Consider the following 17 crystals that contain arsenic. Their formation energy, volume per atom and density were calculated using the unnamed plane-wave code at the HSE06 level, and the results are given in the table. The mean atomic mass is not a result of the calculations. It follows directly from the chemical formula.

```
crystal              formation energy (eV/atom)  volume per atom (Å³)  density (g/cm³)  mean atomic mass (u)
AlGa3Bi3As (Pmm2)                         -0.12                29.543             6.59                 117.3
SiPbAs2 (I-42d)                            0.01                24.984             6.40                  96.3
GaIn2SbAs2 (P3m1)                         -0.27                28.803             5.49                  95.2
Y2Sc4As3Te3 (P-1)                         -1.58                24.068             5.55                  80.4
Al5GaIn2Sb4As4 (P1)                       -0.19                27.996             4.53                  76.3
TaVSi2As2 (P4mm)                          -0.57                14.960             8.10                  73.0
ZnGeAs2 (I-42d)                           -0.24                22.777             5.25                  72.0
Ta2V2Si4As3P (I4mm)                       -0.58                14.714             7.82                  69.3
Cd2Ge2AsP3 (C2)                           -0.16                23.164             4.82                  67.2
Cu3AsSe3S (R3m)                           -0.23                20.760             5.34                  66.8
MgSiSbAs (P-4)                            -0.24                26.458             3.91                  62.3
ZnAlGaSiAs4 (I-4)                         -0.41                22.308             4.56                  61.2
Si3As4 (P6_3/m)                            0.18                24.612             3.70                  54.8
Ca4As2O (I4/mmm)                          -1.82                22.714             3.41                  46.6
Al5Ga3As4N4 (Cm)                          -0.25                16.652             4.36                  43.7
B4As3P (Cm)                               -0.19                13.048             4.76                  37.4
AlB3As3N (P3m1)                            0.29                13.612             4.55                  37.3
```

- Looking down the volume per atom column, the values run from 13.048 Å³ for B4As3P up to 29.543 Å³ for AlGa3Bi3As.
- As a general tendency, where the volume per atom is larger, the mean atomic mass is higher too.
- Compare Si3As4 with TaVSi2As2: Si3As4 has the larger volume per atom, 24.612 Å³ as against 14.960 Å³, and yet its mean atomic mass (54.8 u) is lower than that of TaVSi2As2 (73.0 u).
- Averaged over the 3 crystals that contain antimony, the volume per atom comes to 27.752 Å³, compared with 20.565 Å³ for the rest.
- Although SiPbAs2 and Si3As4 share practically the same volume per atom (24.984 Å³, 24.612 Å³), their mean atomic masses of 96.3 u and 54.8 u are clearly apart.

Whether all of these crystals can actually be made is not something these calculations reveal, and some have so far existed only on paper.